## Crystals that contain mercury: mean nearest-neighbour distance and formation energy

The table below lists the mean nearest-neighbour distance and formation energy of 18 crystals that contain mercury. I calculate all values with SevenNet-0+D3(BJ) in SevenNet.

| crystal | mean nearest-neighbour distance (Å) | formation energy (eV/atom) |
|---|---|---|
| HgCdTe2 (Cm) | 2.829 | −0.23 |
| HgI (I4/mmm) | 2.723 | −0.47 |
| Hg4TeSe3 (P3m1) | 2.693 | −0.16 |
| ZnHg2Te2Se (I-4m2) | 2.669 | −0.22 |
| In2HgSe4 (I-4) | 2.631 | −0.46 |
| Hg2ICl (I4mm) | 2.585 | −0.56 |
| HgBr (I4/mmm) | 2.582 | −0.58 |
| In2HgS4 (I-4) | 2.497 | −0.53 |
| AlHgAsSe (R3m) | 2.462 | −0.32 |
| HgCl (I4/mmm) | 2.458 | −0.66 |
| Zn5HgSe2S4 (Cm) | 2.375 | −0.68 |
| Cd2HgF6 (C2/c) | 2.358 | −1.92 |
| HgO (zinc blende) | 2.270 | −0.27 |
| Be2HgSeS2 (Imm2) | 2.191 | −0.70 |
| MgHg3O4 (Pm) | 2.121 | −0.86 |
| ZrTa2HgO8 (Cm) | 1.997 | −2.51 |
| Hg3PBrO4 (P2_13) | 1.949 | −1.19 |
| HgSO4 (Pmn2_1) | 1.620 | −1.13 |

As a rule, though not a strict one, a crystal with a higher formation energy also has a larger mean nearest-neighbour distance. Compare HgO with HgBr. The formation energy is −0.27 eV/atom for HgO and −0.58 eV/atom for HgBr. The mean nearest-neighbour distance is 2.270 Å and 2.582 Å. So HgO has the higher formation energy and yet the smaller mean nearest-neighbour distance. The mean nearest-neighbour distance is largest for HgCdTe2, at 2.829 Å, and smallest for HgSO4, at 1.620 Å.